The table lists mean nearest-neighbour distance, band gap and energy above the bulk for 11 sheets that contain antimony. All values were calculated with PBE+D3(BJ) in GPAW 26.7.0.

| crystal | form | mean nearest-neighbour distance (Å) | band gap (eV) | energy above the bulk (J/m²) |
|---|---|---|---|---|
| ScSb3Te4Se2 | 2 layers | 2.83 | 0.301 | 0.5 |
| SbAsTe2S | 3 layers | 2.83 | 0.545 | 0.5 |
| SrSbSe3 | single layer | 2.64 | 1.367 | 0.3 |
| TiSbTe2Se2 | single layer | 2.66 | 0.000 | 0.5 |
| SbAsTeSe2 | single layer | 2.77 | 0.814 | 0.5 |
| NbSbTe4 | single layer | 2.88 | 0.000 | 0.5 |
| Bi2Sb4Te6Se3 | 2 layers | 2.98 | 0.429 | 0.4 |
| SbBr3 | 2 layers | 2.83 | 2.361 | 0.2 |
| YBi2SbS6 | 2 layers | 2.67 | 0.838 | 0.3 |
| NaSbTeSe | single layer | 2.76 | 0.451 | 0.5 |
| BiSb7Te12 | 2 layers | 3.02 | 0.411 | 0.5 |

Splitting the table, the 8 crystals that contain tellurium average 0.369 eV in band gap. The others average 1.522 eV. In most cases, the crystal with the higher energy above the bulk has the smaller band gap. Compare SbAsTeSe2 with Bi2Sb4Te6Se3. The energy above the bulk is 0.5 J/m² for SbAsTeSe2 and 0.4 J/m² for Bi2Sb4Te6Se3. The band gap is 0.814 eV for SbAsTeSe2 and 0.429 eV for Bi2Sb4Te6Se3, so SbAsTeSe2 has the larger band gap despite its higher energy above the bulk.